Point defects in crystals that contain lanthanum: distance to the site's neighbours and density of states near the Fermi level

This table holds calculated distance to the site's neighbours and density of states near the Fermi level for 8 point defects in crystals that contain lanthanum. The method was PBE, and the unnamed program.

```
crystal    crystal structure                                                              defect  mean distance to neighbours (Å)  DOS within 0.4 eV of the Fermi level (states/eV per atom)
LaAs               rock salt                                                             3.7% Ca                            3.115                                                      0.191
La2CuO4                 Cmce                                                             6.25% N                            1.895                                                      0.224
La2Au5Pd5              P-3m1                                          Zr-doped, cell of 36 atoms                            3.478                                                      0.427
La4Se3S                Pm-3m                                           I-doped, cell of 32 atoms                            3.273                                                      0.637
LaHg2                 P6/mmm  Ca-doped, −3% biaxial strain in the (0001) plane, cell of 36 atoms                            3.484                                                      0.792
La7Ni3                P6_3mc                                                            16.7% Pd                            3.029                                                      1.194
La5Pb3              P6_3/mcm                                                            16.7% Cd                            3.595                                                      1.268
LaY                     P3m1                                                             4.17% K                            3.796                                                      1.566
```

The data show that a larger distance to the site's neighbours is usually found alongside a higher density of states near the Fermi level. Compared with Zr-doped La2Au5Pd5, La7Ni3 with 16.7% Pd has a higher density of states near the Fermi level, 1.194 states/eV per atom against 0.427 states/eV per atom. Its distance to the site's neighbours, however, is smaller: 3.029 Å against 3.478 Å. The distance to the site's neighbours ranges from 1.895 Å for La2CuO4 with 6.25% N to 3.796 Å for LaY with 4.17% K.